# Crystals that contain palladium: volume per atom, maximum zone-centre phonon frequency without LO shift and minimum optical phonon frequency

Here are 13 crystals that contain palladium with their volume per atom, maximum zone-centre phonon frequency without LO shift and minimum optical phonon frequency. The values come from PBE calculations run in the unnamed plane-wave code. Mean atomic mass is listed for reference. It follows from the formula.

```
crystal,structure,volume per atom (Å³),"max. phonon at Γ, no LO shift (cm⁻¹)",min. optical phonon at Γ (cm⁻¹),mean atomic mass (u)
Al2Pd,antifluorite,17.50,269,232,53.46
Mg2AgPd,P4/mmm,17.39,270,94,65.72
PdPtSiGe,Pmc2_1,16.03,358,62,100.55
GdPd2P2,I4/mmm,16.89,435,62,86.41
PdTe2,Pa-3,24.95,149,58,120.54
In3Ag2Au3Pd4,Imm2,17.70,160,54,131.40
Nb2Pd3S8,Pbam,21.54,383,23,58.58
Nb2Pd3Te8,Pbam,28.87,237,10,117.37
KAgPdBr4,Pmmm,31.36,247,-36,81.86
ZrPdP2,P4/nmm,16.09,327,-89,64.90
KLiPdBr4,Pmmm,31.09,251,-147,67.44
Pd4C,Pm-3m,14.03,250,-162,87.54
ZnPd3O4,Pm-3n,11.87,583,-272,56.08
```

Of all the crystals here, PdTe2 has the lowest maximum zone-centre phonon frequency without LO shift, 149 cm⁻¹, and ZnPd3O4 the highest, 583 cm⁻¹. On the whole, maximum zone-centre phonon frequency without LO shift goes down as mean atomic mass goes up: where the mean atomic mass is higher, the maximum zone-centre phonon frequency without LO shift tends to be lower. This does not hold for GdPd2P2 and Al2Pd, though: the mean atomic mass of GdPd2P2 is higher (86.41 u compared with 53.46 u), yet its maximum zone-centre phonon frequency without LO shift is higher than that of Al2Pd (435 cm⁻¹ compared with 269 cm⁻¹). Reading the table: any negative frequency is really an imaginary frequency, and it tells us the structure isn't stable in this arrangement.